### Calculated defect formation energy and maximum shift of a host atom of point defects in crystals that contain hafnium

Below are calculated values of defect formation energy and maximum shift of a host atom for 20 point defects in crystals that contain hafnium. All calculations used PET-OMat-S+D3(BJ) in UPET 0.3.1.

```
crystal      crystal structure                                                                         defect  defect formation energy (eV)  max. shift of a host atom (Å)
ZrHfO4                  I4_1/a                                            Zr-on-Hf antisite, cell of 24 atoms                           0.3                          0.015
ZrHfSe4                  P-3m1  Hf-on-Zr antisite, +1.5% biaxial strain in the (0001) plane, cell of 24 atoms                           0.0                          0.018
ZrHfSe3S                  P3m1  Se-on-S antisite, +0.75% biaxial strain in the (0001) plane, cell of 24 atoms                           0.5                          0.037
Hf2SeS3                   P3m1                                                   Se vacancy, cell of 23 atoms                           3.4                          0.047
HfSeS                       Pm                                     Se vacancy (site 4 of 4), cell of 23 atoms                           3.6                          0.047
ZrHf3SeS7                   Cm                                      S vacancy (site 7 of 7), cell of 23 atoms                           4.0                          0.077
ZrHfSnSe6                 P3m1                                                   Sn vacancy, cell of 35 atoms                           4.6                          0.082
HfSnSe3S                  P3m1                                             S-on-Hf antisite, cell of 24 atoms                           5.3                          0.107
ZrHf3Se8                  C2/m                                              Zr interstitial, cell of 25 atoms                          -1.5                          0.130
HfSnS4                    Imma                                               H interstitial, cell of 25 atoms                           0.0                          0.234
Zr2HfTiO8                  I-4                                                   Hf vacancy, cell of 47 atoms                          16.8                          0.271
ZrHfS4                   P-3m1                                      S vacancy (site 3 of 4), cell of 35 atoms                           3.3                          0.302
HfSnSe4                  P-3m1                                               H interstitial, cell of 25 atoms                           0.5                          0.371
Ba2HfTiO6                 Amm2                                              Li interstitial, cell of 31 atoms                           0.6                          0.388
Hf2Sn2Se5S3                 Pm                                      S vacancy (site 3 of 3), cell of 23 atoms                           1.9                          0.410
HfTi3O8                   C222                                              Ti interstitial, cell of 37 atoms                          -0.7                          0.478
Hf3SeS5                     Cm                            Hf vacancy (next to 5 S and 1 Se), cell of 26 atoms                           7.9                          0.611
HfCl4                     P2/c                                     Cl vacancy (1-fold site), cell of 29 atoms                           3.4                          0.645
ZrHf3S8                   C2/m                                     Hf vacancy (site 2 of 2), cell of 23 atoms                           7.1                          0.850
HfSn3S8                     Cm                                      S vacancy (site 2 of 8), cell of 23 atoms                           1.8                          1.166
```

Sorting by defect formation energy gives no clear ordering of the maximum shift of a host atom. The defect formation energy is highest for the Hf vacancy in Zr2HfTiO8, at 16.8 eV, and lowest for the Zr interstitial in ZrHf3Se8, at -1.5 eV. Conventions: neutral defects, atoms exchanged with the pure elements.